## Crystals of space group Pmmm that contain iridium: formation energy, lattice parameter a and density

Here are formation energy, lattice parameter a and density for 12 crystals of space group Pmmm that contain iridium. The calculations used PBE and were carried out in Quantum ESPRESSO 7.5.

<table>
<tr><th>crystal</th><th>formation energy (eV/atom)</th><th>a (Å)</th><th>density (g/cm³)</th></tr>
<tr><td>TiIr2RuO8</td><td>-1.3676</td><td>3.120</td><td>8.45</td></tr>
<tr><td>TiAlCoIr</td><td>-0.6956</td><td>3.306</td><td>9.97</td></tr>
<tr><td>TaCoCuIr</td><td>-0.2705</td><td>3.559</td><td>15.18</td></tr>
<tr><td>TaCoRhIr</td><td>-0.4926</td><td>3.785</td><td>15.83</td></tr>
<tr><td>Ni2CuIr</td><td>0.0471</td><td>2.613</td><td>12.74</td></tr>
<tr><td>HfIrRu2O8</td><td>-1.5050</td><td>3.170</td><td>8.57</td></tr>
<tr><td>FeNiPdIr</td><td>-0.0037</td><td>3.594</td><td>12.83</td></tr>
<tr><td>NiIr3Si8</td><td>-0.4696</td><td>3.987</td><td>7.91</td></tr>
<tr><td>HfIr2WO8</td><td>-1.6572</td><td>3.146</td><td>10.49</td></tr>
<tr><td>TaCoIrRu</td><td>-0.3753</td><td>3.795</td><td>15.79</td></tr>
<tr><td>RhIr</td><td>-0.0116</td><td>2.723</td><td>17.16</td></tr>
<tr><td>Ir2RuWO8</td><td>-1.1145</td><td>3.118</td><td>10.05</td></tr>
</table>

The lattice parameter a ranges from 2.613 Å for Ni2CuIr to 3.987 Å for NiIr3Si8. The lattice parameters a and the formation energies in this table are not clearly related. The 3 crystals that contain tantalum have a mean lattice parameter a of 3.713 Å. The others have a mean of 3.197 Å.